This table holds calculated effective electron mass, minimum direct gap and effective hole mass for 11 crystals of three elements. The calculations used mBJ and were run in VASP. Relaxation of the structures was done earlier with r2SCAN, not with the method used here. Mean atomic masses are given from the formula and are not calculation results.

```
crystal                    mean atomic mass (u)  electron mass (mₑ)  minimum direct gap (eV)  hole mass (mₑ)
GaInSe2 (I222)                            85.62                0.46                    0.376             0.5
In2AsP (Pm)                               83.88                0.08                    0.996             0.2
TlGeI3 (R3m)                             131.54                0.34                    1.204             0.2
Sc3InN4 (P2_1/m)                          38.21                0.55                    1.841             0.6
ZnGeP2 (I-42d)                            49.99                0.40                    2.105             0.3
Lu2H2C (I-4m2)                            72.79                1.62                    2.299             0.6
Ta2Pb3O8 (C2)                             85.50                0.88                    4.183             1.6
ZnBeS2 (I-42d)                            34.63                0.44                    4.378             0.6
ScInO3 (R32)                              41.55                0.48                    5.044             1.7
ZnTlF3 (cubic perovskite)                 65.35                0.54                    5.401             1.9
ZrGe2O6 (C222)                            36.94                2.01                    6.547             4.8
```

Where the effective hole mass is larger, the effective electron mass is mostly larger too. An exception: ScInO3 has a larger effective hole mass than Lu2H2C (1.7 mₑ against 0.6 mₑ), yet its effective electron mass of 0.48 mₑ is smaller than the 1.62 mₑ of Lu2H2C.

Averaged over the 3 crystals that contain oxygen, the effective electron mass is 1.12 mₑ. Over the remaining crystals it is 0.55 mₑ. ZrGe2O6 and In2AsP mark the two ends of the effective electron mass range. The value is 2.01 mₑ for ZrGe2O6 and 0.08 mₑ for In2AsP.